The outward shift of the neighbours and defect formation energy of 6 point defects in crystals that contain silicon fill the table below. None of these numbers is measured. VASP computes them all with LAK.

```
crystal    crystal structure                                              defect  mean outward shift of neighbours (Å)  defect formation energy (eV)
Si5Ge4Sn3               P3m1   Ge-on-Sn antisite (site 3 of 3), cell of 36 atoms                                -0.142                         -0.36
Si3Ge5                 P-43m  Si-on-Ge antisite (next to 4 Ge), cell of 32 atoms                                -0.048                         -0.03
Al2Si              CdI2 type                 Al-on-Si antisite, cell of 27 atoms                                -0.002                         -0.08
SiGe3                  P-6m2                        Si vacancy, cell of 31 atoms                                 0.029                          2.96
Mg2Si           antifluorite                 Mg-on-Si antisite, cell of 48 atoms                                 0.091                          3.53
Si3Ge4Sn               P-43m                 Sn-on-Si antisite, cell of 32 atoms                                 0.182                          0.09
```

- Where the defect formation energy is higher, the outward shift of the neighbours tends to be larger too.
- The trend does not hold for the Si-on-Ge antisite in Si3Ge5 and the Al-on-Si antisite in Al2Si. The defect formation energy of the Si-on-Ge antisite in Si3Ge5 (-0.03 eV) exceeds that of the Al-on-Si antisite in Al2Si (-0.08 eV), while the outward shift of the neighbours of the Si-on-Ge antisite in Si3Ge5 (-0.048 Å) is smaller than the -0.002 Å of the Al-on-Si antisite in Al2Si.
- The defect formation energy ranges from -0.36 eV for the Ge-on-Sn antisite in Si5Ge4Sn3 up to 3.53 eV for the Mg-on-Si antisite in Mg2Si.

All defects here carry no charge, and their energies assume that atoms are exchanged with the pure elements.